The table holds calculated band gap, Young's modulus, bulk modulus and effective electron mass of 12 crystals that contain sodium. Method: PBEsol. Program: unnamed code.

```json
[
  {"crystal": "Na3CrI6 (P-31c)", "band gap (eV)": 1.46, "Young's modulus (GPa)": 12.7, "bulk modulus (GPa)": 13.90, "electron mass (mₑ)": 5.29},
  {"crystal": "NaLi4F5 (I4/mmm)", "band gap (eV)": 7.82, "Young's modulus (GPa)": 104.6, "bulk modulus (GPa)": 62.40, "electron mass (mₑ)": 0.83},
  {"crystal": "Na3LiH4 (Pm-3m)", "band gap (eV)": 3.39, "Young's modulus (GPa)": 53.6, "bulk modulus (GPa)": 26.16, "electron mass (mₑ)": 0.63},
  {"crystal": "Na3ClF2 (C2/c)", "band gap (eV)": 4.91, "Young's modulus (GPa)": 40.0, "bulk modulus (GPa)": 25.18, "electron mass (mₑ)": 0.49},
  {"crystal": "Na3Li3CdBr8 (C2/m)", "band gap (eV)": 3.28, "Young's modulus (GPa)": 29.2, "bulk modulus (GPa)": 20.74, "electron mass (mₑ)": 0.37},
  {"crystal": "NaGaSnS4 (I-4)", "band gap (eV)": 2.39, "Young's modulus (GPa)": 25.8, "bulk modulus (GPa)": 21.30, "electron mass (mₑ)": 0.36},
  {"crystal": "NaLi5CdBr8 (Immm)", "band gap (eV)": 3.21, "Young's modulus (GPa)": 35.4, "bulk modulus (GPa)": 23.72, "electron mass (mₑ)": 0.36},
  {"crystal": "Na3Ag2Cl5 (Immm)", "band gap (eV)": 1.81, "Young's modulus (GPa)": 34.5, "bulk modulus (GPa)": 35.78, "electron mass (mₑ)": 0.35},
  {"crystal": "NaAlS2 (I-42d)", "band gap (eV)": 3.51, "Young's modulus (GPa)": 31.9, "bulk modulus (GPa)": 35.98, "electron mass (mₑ)": 0.28},
  {"crystal": "NaSb (P2_1/c)", "band gap (eV)": 0.38, "Young's modulus (GPa)": 22.2, "bulk modulus (GPa)": 21.86, "electron mass (mₑ)": 0.25},
  {"crystal": "Ba3Na3Bi2P (P-6)", "band gap (eV)": 0.52, "Young's modulus (GPa)": 47.6, "bulk modulus (GPa)": 28.88, "electron mass (mₑ)": 0.10},
  {"crystal": "Na2LiCuTe2 (P-6m2)", "band gap (eV)": 0.72, "Young's modulus (GPa)": 44.2, "bulk modulus (GPa)": 29.12, "electron mass (mₑ)": 0.09}
]
```

Where the Young's modulus is higher, the bulk modulus is mostly higher too. Na3LiH4 does not follow this. Its Young's modulus is higher than that of NaAlS2, 53.6 GPa against 31.9 GPa. Yet its bulk modulus is lower: 26.16 GPa against 35.98 GPa. The bulk modulus is highest for NaLi4F5 (62.40 GPa) and lowest for Na3CrI6 (13.90 GPa).